Here we look at 10 crystals that contain germanium. Their volume per atom and density were calculated with rVV10, using the unnamed code, and are given in the table. We did not need any calculation for the mean atomic mass, because it comes straight from the formula.

```
crystal      structure  volume per atom (Å³)  mean atomic mass (u)  density (g/cm³)
Y3GeSbS7          P3m1                  24.9                    57              3.8
Ge2SeS              P1                  23.7                    64              4.5
Ge2TeSe           P2/m                  27.8                    88              5.3
GeSnSe2           P4mm                  27.4                    87              5.3
NiGeSe2           P4mm                  22.1                    72              5.4
GaGeSnSbSe5       P3m1                  25.7                    86              5.6
GePbSe2            R3m                  28.8                   109              6.3
Ge2BiSbTe5        P3m1                  32.4                   124              6.3
Ga3GeBiTe7        P3m1                  30.1                   115              6.4
GePb3O4             Cm                  18.4                    95              8.5
```

The largest volume per atom we found belongs to Ge2BiSbTe5, at 32.4 Å³. The smallest belongs to GePb3O4, at 18.4 Å³. Crystals with a higher mean atomic mass mostly also have a larger volume per atom.

One case that goes against this is GePb3O4 compared with Y3GeSbS7. With a mean atomic mass of 95 u against 57 u, GePb3O4 has the higher mean atomic mass, but its volume per atom of 18.4 Å³ is smaller than the 24.9 Å³ of Y3GeSbS7. On average, the volume per atom is 30.1 Å³ for the 3 crystals that contain tellurium and 24.4 Å³ for the rest.